**Maximum zone-centre phonon frequency without LO shift and formation energy across a set of crystals of three elements**

We take 6 crystals of three elements and compare their maximum zone-centre phonon frequency without LO shift and formation energy, calculated with PBEsol using GPAW. No calculation is needed for the mean atomic mass, since the formula fixes it.

```
crystal     structure  max. phonon at Γ, no LO shift (cm⁻¹)  mean atomic mass (u)  formation energy (eV/atom)
LuYF6            P2/m                                 461.7                  47.2                       -4.05
HfPbO3           P4mm                                 576.7                  86.7                       -2.55
SrPt2O6         P-31m                                 630.8                  63.8                       -1.08
HfNiGe   half-Heusler                                 250.6                 103.3                       -0.80
AlNi3C          Pm-3m                                 670.4                  43.0                       -0.23
Ni2AsI            R3m                                 277.4                  79.8                        0.10
```

The highest formation energy belongs to Ni2AsI, at 0.10 eV/atom, and the lowest formation energy to LuYF6, at -4.05 eV/atom. Sorting by formation energy does not put the maximum zone-centre phonon frequency without LO shift in any recognisable order. Averaged over the 3 crystals that contain nickel, the formation energy is -0.31 eV/atom, against -2.56 eV/atom for the rest.